**Calculated c-axis product of resistivity and mean free path, heat capacity at 300 K and elastic constant C33 of crystals that contain titanium**

The table below lists the c-axis product of resistivity and mean free path, heat capacity at 300 K and elastic constant C33 of 10 crystals that contain titanium, all calculated with PBEsol in VASP.

```
crystal,structure,c-axis product of resistivity and mean free path (×10⁻¹⁶ Ω m²),isobaric heat capacity at 300 K (J/(K·mol of atoms)),C33 (GPa)
TiGa3,I4/mmm,15.2,24.2,213.3
TiAs,NiAs type,9.0,23.7,209.8
TiAlNiRu,P4mm,88.1,23.1,345.8
TiNbC,R3m,8.1,19.8,273.0
Hf2TiN3,I4/mmm,17.5,19.7,581.8
Ti2N,rutile,7.4,19.5,456.9
ZrTiN2,P-6m2,8.1,18.9,585.1
Ti2NbCN2,I4mm,16.7,18.7,611.0
TiMoN2,P-6m2,59.8,18.1,767.7
TiWN2,P-6m2,74.0,18.0,761.6
```

There is a tendency, rather than a strict rule, for a higher heat capacity at 300 K to accompany a lower elastic constant C33. Compare TiGa3 with TiAs. The heat capacity at 300 K is 24.2 J/(K·mol of atoms) for TiGa3 and 23.7 J/(K·mol of atoms) for TiAs, so TiGa3 has the higher heat capacity at 300 K, but its elastic constant C33 is higher: 213.3 GPa against 209.8 GPa. The crystals TiNbC and Hf2TiN3 have nearly the same heat capacity at 300 K (19.8 J/(K·mol of atoms) and 19.7 J/(K·mol of atoms)) but clearly different elastic constants C33 (273.0 GPa and 581.8 GPa).